### Poisson's ratio, elastic constant C12 and effective electron mass computed for a set of crystals of four elements

Each of the 14 crystals of four elements in the table was calculated with r2SCAN in the unnamed code, and the table gives the resulting Poisson's ratio, elastic constant C12 and effective electron mass.

```
crystal             Poisson's ratio  C12 (GPa)  electron mass (mₑ)
CaInAsSe (R3m)                0.425      31.72               0.075
MgCd2Se2S (I-4m2)             0.360      32.20               0.168
Cd3HgTe3S (R3m)               0.343      35.45               0.075
Zn3CdTe3Se (P3m1)             0.310      35.91               0.126
MnInAsSe (R3m)                0.330      43.18               0.045
AlIn2AsP2 (P3m1)              0.277      45.07               0.097
Mg2Zn2SeS3 (P3m1)             0.326      51.34               0.216
LiScCo4Se8 (F-43m)            0.332      64.29               0.738
MgZn3C4N8 (R-3m)              0.375      65.97               0.627
Zn5CdS3O3 (P3m1)              0.367      74.94               0.149
Ba2AgSbO6 (I4/m)              0.330      83.40               2.302
BaSrTi2O6 (Fm-3m)             0.232     111.40               0.619
Mg4SiGeO8 (F-43m)             0.236     116.51               0.379
TaNbAg2O6 (R3)                0.376     131.20               0.762
```

Crystals with a larger effective electron mass tend to have a higher elastic constant C12 as well, though not in every case. The comparison of MgCd2Se2S with MnInAsSe runs against the tendency: the effective electron mass of MgCd2Se2S is larger (0.168 mₑ against 0.045 mₑ), whereas its elastic constant C12 is lower (32.20 GPa against 43.18 GPa). Likewise, LiScCo4Se8 has the larger effective electron mass when set against Mg4SiGeO8, at 0.738 mₑ versus 0.379 mₑ, while its elastic constant C12, at 64.29 GPa, is lower than the 116.51 GPa of Mg4SiGeO8.

The calculations describe the crystals as given, but they cannot show whether each one can be made, and some have so far existed only on paper.